Below you'll find 18 crystals that contain silicon with their formation energy, volume per atom and density. These are calculated values. The method was PBEsol, run in VASP 6.6.1. Mean atomic mass needs no calculation here. The formula alone gives it.

```
crystal,structure,mean atomic mass (u),formation energy (eV/atom),volume per atom (Å³),density (g/cm³)
BeSiN2,Pna2_1,16.3,-1.3740,8.4,3.24
Sc2Si2O7,C2/m,23.5,-3.2739,11.5,3.39
ZrTa3Si4C8,I-4m2,52.7,0.1717,12.5,7.01
Ni6Pd2Si7Ge,Pm,52.1,-0.5518,12.7,6.82
Ni2Pd2PtRuSi3,Amm2,79.0,-0.6444,12.9,10.18
HfCoNiSi2,C2/m,70.5,-0.8181,13.1,8.94
Co2Ni2RuSi10,I4mm,41.1,-0.5022,13.1,5.22
Ag2HgSiO4,Pc,63.6,-1.1216,14.0,7.53
NbPtSi2,Pmmm,86.0,-0.5613,14.4,9.96
Ti2NbMoSi4,Pmm2,49.6,-0.4745,14.6,5.62
Ni3PdSi2Sn2,Pm,72.0,-0.4389,15.0,7.95
HfTaSi2,P4/mmm,103.9,-0.3289,17.5,9.86
Si8GeC,R3m,30.9,0.1987,18.3,2.81
SnSiO4,P312,35.1,-2.0899,19.3,3.03
GaSi,wurtzite,48.9,0.3000,20.8,3.91
Si8GeSn,R3m,41.6,0.0759,21.6,3.20
Zn2SiSnAs4,I-4,72.2,-0.1524,23.2,5.17
SiPb2C,P-4m2,113.6,1.0990,23.8,7.92
```

Crystals with a higher mean atomic mass mostly have a higher density as well. It is a tendency, not a strict rule. Zn2SiSnAs4 and ZrTa3Si4C8 go against this. Zn2SiSnAs4 has the higher mean atomic mass, 72.2 u against 52.7 u. Yet its density is lower, 5.17 g/cm³ against 7.01 g/cm³. The lower density of Zn2SiSnAs4 comes from how much room its atoms take. Its volume per atom is 23.2 Å³, compared with 12.5 Å³ for ZrTa3Si4C8. This holds even though its atoms are heavier. Density is mean atomic mass divided by volume per atom, and here the volume ratio is larger than the mass ratio. Split the table by whether the crystals contain palladium. The 3 that do average 8.32 g/cm³ in density, the others 5.79 g/cm³. The density ranges from 2.81 g/cm³ for Si8GeC to 10.18 g/cm³ for Ni2Pd2PtRuSi3.